Effective hole mass and band gap of crystals that contain silicon

The following table collects effective hole mass and band gap for 8 crystals that contain silicon. These are calculated values, obtained with LDA using CP2K. The crystal structures were relaxed beforehand with HSE06, a different method from the one used for these values. The mean atomic mass follows from the formula alone, so it is not among the calculated results.

<table>
<tr><th>crystal</th><th>mean atomic mass (u)</th><th>hole mass (mₑ)</th><th>band gap (eV)</th></tr>
<tr><td>Si3Ge4SnC8 (Fmm2)</td><td>36.8</td><td>0.5</td><td>1.64</td></tr>
<tr><td>SiGe4Sn3C8 (Fmm2)</td><td>48.2</td><td>0.4</td><td>1.52</td></tr>
<tr><td>CdSiP2 (I-42d)</td><td>50.6</td><td>0.3</td><td>1.28</td></tr>
<tr><td>Cd2SiSnP4 (I-4)</td><td>61.9</td><td>0.2</td><td>1.02</td></tr>
<tr><td>MgSiAs2 (I-42d)</td><td>50.6</td><td>0.2</td><td>1.43</td></tr>
<tr><td>MgSiSbAs (P-4)</td><td>62.3</td><td>0.2</td><td>1.05</td></tr>
<tr><td>MgSiSbAs (I2_12_12_1)</td><td>62.3</td><td>0.2</td><td>0.73</td></tr>
<tr><td>MgSiSb2 (I-42d)</td><td>74.0</td><td>0.1</td><td>0.92</td></tr>
</table>

There is a tendency in the table for the effective hole mass to be smaller where the mean atomic mass is higher. If we take the 4 crystals that contain magnesium, their mean effective hole mass is 0.2 mₑ. For the remaining crystals it is 0.3 mₑ.